Data set of crystals that contain aluminium: mean nearest-neighbour distance, formation energy and maximum zone-centre phonon frequency without LO shift

For 9 crystals that contain aluminium we calculated the mean nearest-neighbour distance, formation energy and maximum zone-centre phonon frequency without LO shift with MACE-MPA-0, using MACE 0.3.16, and collected the results in the table below. The mean atomic mass is included for reference. It follows from the formula and involves no calculation of the crystal.

| crystal | structure | mean nearest-neighbour distance (Å) | formation energy (eV/atom) | max. phonon at Γ, no LO shift (cm⁻¹) | mean atomic mass (u) |
|---|---|---|---|---|---|
| ZrHfAl4C5 | R3m | 2.093 | -0.4401 | 697.83 | 40 |
| Al5P4N | R3m | 2.235 | -0.6216 | 667.29 | 27 |
| LiGdAl3 | I4mm | 2.618 | -0.2722 | 529.51 | 49 |
| HfAlWC | R3m | 2.322 | -0.3661 | 499.05 | 100 |
| Al4Ni2W3 | C222 | 2.553 | 0.0182 | 362.18 | 86 |
| AlNiCu | P3m1 | 2.470 | -0.1551 | 309.65 | 50 |
| AlNiCuRu | F-43m | 2.535 | -0.1674 | 279.00 | 63 |
| AlGaIn2Sb4 | Pmm2 | 2.736 | -0.1362 | 277.57 | 102 |
| Zn2Al3In | Fmm2 | 2.678 | 0.1080 | 249.38 | 54 |

The formation energy and the maximum zone-centre phonon frequency without LO shift mostly move in opposite directions: a higher formation energy usually comes with a lower maximum zone-centre phonon frequency without LO shift. Al4Ni2W3 and AlNiCuRu are an example where the tendency fails: the formation energy of Al4Ni2W3 is higher (0.0182 eV/atom against -0.1674 eV/atom), and still its maximum zone-centre phonon frequency without LO shift, 362.18 cm⁻¹, is higher than the 279.00 cm⁻¹ found for AlNiCuRu. The maximum zone-centre phonon frequency without LO shift ranges from 249.38 cm⁻¹ for Zn2Al3In to 697.83 cm⁻¹ for ZrHfAl4C5.